We calculated the change in volume per atom and distance to the site's neighbours of 7 bismuth-doped crystals that contain tellurium with PBE+D3 in CP2K 2026.2, and the table collects the results.

```
crystal    crystal structure                                                                 defect  change in volume (%)  mean distance to neighbours (Å)
Sn2TeSe2S               P3m1     Bi-doped, −1% biaxial strain in the (0001) plane, cell of 24 atoms                   0.1                            3.150
Sb2Te2S                   P1                                             Bi-doped, cell of 30 atoms                   1.1                            2.840
Sn2TeS3                 R-3m                                             Bi-doped, cell of 24 atoms                  −0.6                            3.112
Sn2TeSeS2               P3m1  Bi-doped, −0.75% biaxial strain in the (0001) plane, cell of 24 atoms                   3.6                            3.010
CdTe             zinc blende                                             Bi-doped, cell of 32 atoms                   0.3                            2.842
GaSbTeSe2                R3m                                             Bi-doped, cell of 35 atoms                   0.2                            3.026
ZnTe             zinc blende                                             Bi-doped, cell of 32 atoms                   0.4                            2.667
```

A larger change in volume per atom tends to go with a smaller distance to the site's neighbours in this table. Bi-doped Sn2TeSeS2 and Bi-doped ZnTe go against this tendency: Bi-doped Sn2TeSeS2 has the larger change in volume per atom (3.6 % against 0.4 %), yet its distance to the site's neighbours, 3.010 Å, is larger than that of Bi-doped ZnTe, 2.667 Å.